The following 6 aluminium vacancies were calculated with HSE03 in VASP, and the table gives their maximum atomic spin moment and gap between filled and empty levels. The crystal structures had been relaxed with PBE before these calculations.

| crystal | crystal structure | defect | max. spin moment of an atom (μB) | gap between filled and empty levels (eV) |
|---|---|---|---|---|
| Al3Ga4As7 | Cm | Al vacancy (site 1 of 3), cell of 41 atoms | 0.25 | 0.00 |
| NaAlO2 | R-3m | Al vacancy, +1.2% biaxial strain in the (0001) plane, cell of 27 atoms | 0.40 | 0.48 |
| Al4PN3 | Pm | Al vacancy (site 4 of 4), +1.5% biaxial strain in the (001) plane, cell of 31 atoms | 0.47 | 0.48 |
| AlInO3 | P6_3/mmc | Al vacancy, cell of 29 atoms | 0.63 | 0.49 |
| ScAlO3 | R3c | Al vacancy, cell of 39 atoms | 0.53 | 0.95 |
| AlN | – | Al vacancy, sheet, cell of 31 atoms | 0.60 | 1.61 |

The largest gap between filled and empty levels in the table belongs to the Al vacancy in AlN (1.61 eV), the smallest to the Al vacancy in Al3Ga4As7 (0.00 eV). In general, the maximum atomic spin moment is larger where the gap between filled and empty levels is larger. The relation is a tendency, not a rule. The Al vacancy in ScAlO3 and the Al vacancy in AlInO3 do not follow this tendency. The Al vacancy in ScAlO3 has the larger gap between filled and empty levels (0.95 eV against 0.49 eV), but its maximum atomic spin moment (0.53 μB) is smaller than that of the Al vacancy in AlInO3 (0.63 μB).